Calculated density and volume per atom of crystals that contain germanium

Values of density and volume per atom for 14 crystals that contain germanium are given below. They were calculated with GPAW at the r2SCAN level. The atomic mass column is taken from the formula. It was not calculated.

```
crystal	structure	density (g/cm³)	mean atomic mass (u)	volume per atom (Å³)
CdAu2GeTe4	I-42m	7.176	136.17	31.508
Pd3Pt2Si3Ge2	P3m1	9.213	93.89	16.923
RbGeIBr2	P4/mmm	4.154	88.96	35.559
Ti2TaPd3Si2Ge	Pm	8.840	80.53	15.127
Ru2SiGe	P2_1	9.171	75.71	13.709
CsGeBrCl2	Cm	3.558	71.27	33.258
Ni3IrSi3Ge	Pm	8.411	65.65	12.961
GeSb2S4	I-4m2	4.593	63.48	22.951
TiNiGe	Pnma	7.236	59.73	13.708
ZrTiSi2Ge2	C2	5.828	56.75	16.171
CoSiGe	P4/nmm	6.507	53.22	13.580
Si5Ge3	Cm	3.376	44.79	22.032
Si7Ge	P-43m	2.723	33.65	20.520
Si11Ge	C2	2.586	31.80	20.418
```

The mean atomic mass and the density tend to increase together in this table. RbGeIBr2 and TiNiGe go against this tendency. RbGeIBr2 has the higher mean atomic mass of the two (88.96 u against 59.73 u). Yet its density is lower: 4.154 g/cm³ against 7.236 g/cm³.

Density equals mean atomic mass over volume per atom. For RbGeIBr2 the mass is larger, but the volume per atom is also larger: 35.559 Å³ compared with 13.708 Å³ for TiNiGe. The volume wins, so RbGeIBr2 is less dense. For Pd3Pt2Si3Ge2 the density is 9.213 g/cm³, the highest value here. For Si11Ge it is 2.586 g/cm³, the lowest value.